Calculations with PBEsol in ABINIT supplied the band gap and ionisation energy for the 6 films with (001) faces listed here.

| crystal | crystal structure | film | band gap (eV) | ionisation energy (eV) |
|---|---|---|---|---|
| Hf2SO3(001) | – | 10 Å, S at the surface | 2.62 | 6.89 |
| ZrHfO4(001) | P2_1/c | 5.4 Å | 3.58 | 6.77 |
| KI(001) | – | 8 Å, K at the surface | 3.76 | 5.71 |
| BaH2(001) | Pnma | 3.9 Å | 2.42 | 3.72 |
| BaO(001) | rock salt | 11.2 Å | 2.13 | 3.13 |
| SrCa2O3(001) | – | 14 Å, Sr at the surface | 1.97 | 3.00 |

Among these crystals, Hf2SO3(001) has the highest ionisation energy, at 6.89 eV, and SrCa2O3(001) the lowest, at 3.00 eV. As a rule, though not without exceptions, the ionisation energy rises with the band gap. The tendency does not hold everywhere. For KI(001), the band gap is 3.76 eV, above the 2.62 eV of Hf2SO3(001), but the ionisation energy of KI(001), 5.71 eV, is lower than that of Hf2SO3(001), 6.89 eV.